This table collects calculated ionisation energy, electron affinity and band gap for 12 films that contain gallium, obtained with revPBE in SIESTA 5.4.2. Structure relaxation had been done separately with PBE.

| crystal | crystal structure | film | ionisation energy (eV) | electron affinity (eV) | band gap (eV) |
|---|---|---|---|---|---|
| Ga2SbAs(11-20) | R3m | 6.3 Å | 4.6 | 4.4 | 0.24 |
| AlGaIn2Sb4(11-20) | R3m | 6.8 Å | 4.5 | 4.2 | 0.29 |
| Ga3AsP2(010) | Imm2 | 5.9 Å | 5.0 | 4.6 | 0.35 |
| Al4GaAs2P3(100) | Imm2 | 5.9 Å | 5.3 | 4.9 | 0.41 |
| Al3GaPN3(11-20) | P3m1 | 8.3 Å | 4.4 | 3.6 | 0.75 |
| Ga5Sb4As(100) | I-4m2 | 4.3 Å | 4.6 | 3.8 | 0.85 |
| Ga3Sb2As(11-20) | P3m1 | 4.3 Å | 4.8 | 3.5 | 1.27 |
| AlGa2Sb2As(11-20) | P3m1 | 4.3 Å | 4.9 | 3.4 | 1.47 |
| GaN(10-10) | wurtzite | 8.4 Å | 5.4 | 3.8 | 1.62 |
| Al2Ga3P5(11-20) | R3m | 3.9 Å | 5.6 | 3.4 | 2.12 |
| AlGaO3(100) | C2/m | 5.2 Å | 6.6 | 4.3 | 2.28 |
| Ga2O3(0001) | R-3c | 6.8 Å | 6.9 | 4.0 | 2.96 |

Among these crystals, the band gap is largest for Ga2O3(0001) (2.96 eV) and smallest for Ga2SbAs(11-20) (0.24 eV). In general, the band gap is larger where the ionisation energy is higher. Ga3AsP2(010) and Ga5Sb4As(100) are one exception to this tendency: Ga3AsP2(010) has the higher ionisation energy (5.0 eV against 4.6 eV), yet its band gap is smaller (0.35 eV against 0.85 eV).